Point defects in crystals that contain titanium: substitution energy and maximum atomic spin moment

Set: 9 point defects in crystals that contain titanium. Quantities: substitution energy and maximum atomic spin moment. Source: r2SCAN+rVV10 calculations in the unnamed code.

| crystal | crystal structure | defect | substitution energy (eV) | max. spin moment of an atom (μB) |
|---|---|---|---|---|
| BaTiO3 | Amm2 | As-doped, cell of 40 atoms | 8.7 | 0.40 |
| PbTiO3 | P4mm | Te-doped, cell of 40 atoms | 3.9 | 0.19 |
| TiSe2 | CdI2 type | Mo-doped, cell of 27 atoms | 2.6 | 1.58 |
| TiN | rock salt | Cr-doped, cell of 32 atoms | 2.5 | 2.33 |
| NaTiO2 | R3m | Co-doped, cell of 28 atoms | 2.3 | 2.01 |
| TiZnO3 | R3c | Cu-doped, cell of 40 atoms | 2.2 | 0.68 |
| Ti3VAl2C2 | P3m1 | Mn-doped, cell of 32 atoms | 1.4 | 2.85 |
| Ti3PbO7 | P2_1/m | In-doped, cell of 44 atoms | 0.7 | 0.13 |
| TiNiO3 | R-3 | Al-doped, cell of 40 atoms | −3.7 | 1.58 |

Of all entries, Mn-doped Ti3VAl2C2 shows the largest maximum atomic spin moment, 2.85 μB. At the other end is In-doped Ti3PbO7, with 0.13 μB. In this set, the substitution energy does not follow the maximum atomic spin moment. The 6 crystals that contain oxygen have a mean maximum atomic spin moment of 0.83 μB. The rest average 2.25 μB. Defect energies here are for neutral defects. Atoms are exchanged with the pure elements.